Calculations with PBE in Quantum ESPRESSO gave the volume per atom and band gap shown below for 8 crystals of space group I4_1/amd. The mean atomic mass is given for reference. It comes from the formula, not from the calculations.

| crystal | volume per atom (Å³) | band gap (eV) | mean atomic mass (u) |
|---|---|---|---|
| LiTiO2 | 8.79 | 0.000 | 21.7 |
| Si | 15.36 | 0.000 | 28.1 |
| YTaO4 | 14.95 | 4.447 | 55.6 |
| ZnHgF4 | 12.93 | 1.522 | 57.0 |
| HfO2 | 14.19 | 4.508 | 70.2 |
| Cu2PbO2 | 15.50 | 0.700 | 73.3 |
| HfS2 | 24.02 | 0.706 | 80.9 |
| HfSe2 | 27.16 | 0.235 | 112.1 |

Most crystals with a larger volume per atom also show a higher mean atomic mass. The tendency does not hold for Si and ZnHgF4. Although Si has the larger volume per atom, 15.36 Å³ against 12.93 Å³, its mean atomic mass of 28.1 u is lower than the 57.0 u of ZnHgF4. HfSe2 has the largest volume per atom in the table, 27.16 Å³, and LiTiO2 the smallest, 8.79 Å³. The volume per atom of Si, 15.36 Å³, is close to that of Cu2PbO2, 15.50 Å³. Their mean atomic masses differ clearly: 28.1 u against 73.3 u.